The table below lists the outward shift of the neighbours, maximum shift of a host atom and maximum gap near the Fermi level of 12 point defects in crystals that contain aluminium, calculated at the PBEsol level with VASP 6.6.1.

```
crystal	crystal structure	defect	mean outward shift of neighbours (Å)	max. shift of a host atom (Å)	max. gap near the Fermi level (eV)
K2NaAlF6	Fm-3m	F vacancy, cell of 39 atoms	0.003	0.04	5.1
Zn2Al3GaO8	Cm	Ga-on-Al antisite (site 1 of 3), cell of 28 atoms	0.051	0.06	2.1
Al5InN6	Cm	N vacancy (site 5 of 6), cell of 23 atoms	-0.018	0.09	2.2
AlTlF4	I4/mcm	F vacancy (2-fold site), cell of 23 atoms	0.007	0.13	3.1
Al2O3	C2/m	O vacancy (site 1 of 3), cell of 29 atoms	-0.057	0.22	3.2
InAlSb2	P-4m2	In-on-Sb antisite, cell of 32 atoms	-0.037	0.22	0.2
AlP	wurtzite	P vacancy, cell of 35 atoms	-0.214	0.32	1.1
Al2Ga2As3P	Cm	Al vacancy (next to 4 As), cell of 31 atoms	-0.302	0.32	0.8
GaAlSb2	Pm	Ga vacancy (site 1 of 3), cell of 23 atoms	-0.269	0.33	0.2
LaAlO3	R-3c	La-on-Al antisite, cell of 40 atoms	0.262	0.40	4.3
Al2AsP	Cm	As vacancy, −3.6% biaxial strain in the (11-20) plane, cell of 35 atoms	-0.357	0.55	0.6
Al4SbAs2P	Pmm2	Sb vacancy, cell of 31 atoms	-0.277	0.64	0.3
```

In general, a larger maximum gap near the Fermi level goes along with a larger outward shift of the neighbours in this set. For the Al vacancy in Al2Ga2As3P and the In-on-Sb antisite in InAlSb2 the tendency does not hold. With 0.8 eV, the maximum gap near the Fermi level of the Al vacancy in Al2Ga2As3P is larger than the 0.2 eV of the In-on-Sb antisite in InAlSb2, yet its outward shift of the neighbours, -0.302 Å, is smaller than -0.037 Å. For the 3 crystals that contain antimony, the mean maximum gap near the Fermi level amounts to 0.2 eV, whereas the other crystals have a mean of 2.5 eV.